Table of calculated density, band gap and volume per atom: crystals of space group R3 that contain oxygen

This memo collects calculated density, band gap and volume per atom for 6 crystals of space group R3 that contain oxygen. The calculations were run with PBE+D3(BJ) in CP2K 2026.2. The mean atomic mass in the table is not a result of the calculations. It follows directly from the formula.

| crystal | mean atomic mass (u) | density (g/cm³) | band gap (eV) | volume per atom (Å³) |
|---|---|---|---|---|
| LuAl2GaO6 | 39 | 6.498 | 4.0 | 10.085 |
| ZnCdSn2O6 | 51 | 6.732 | 1.0 | 12.609 |
| MgCdSn2O6 | 47 | 6.224 | 1.5 | 12.543 |
| MgZnSn2O6 | 42 | 5.975 | 1.7 | 11.758 |
| MgZnCd2Sn4O12 | 49 | 6.480 | 1.2 | 12.574 |
| AlGa2InO6 | 38 | 6.076 | 2.4 | 10.309 |

- Of the crystals in the table, LuAl2GaO6 has the largest band gap, at 4.0 eV, and ZnCdSn2O6 has the smallest, at 1.0 eV.
- If the table is sorted by band gap in ascending order, it is sorted by volume per atom in descending order, with no crystal out of place.
- Taking the 3 crystals that contain cadmium as one group, their mean band gap is 1.2 eV. The remaining crystals have a mean of 2.7 eV.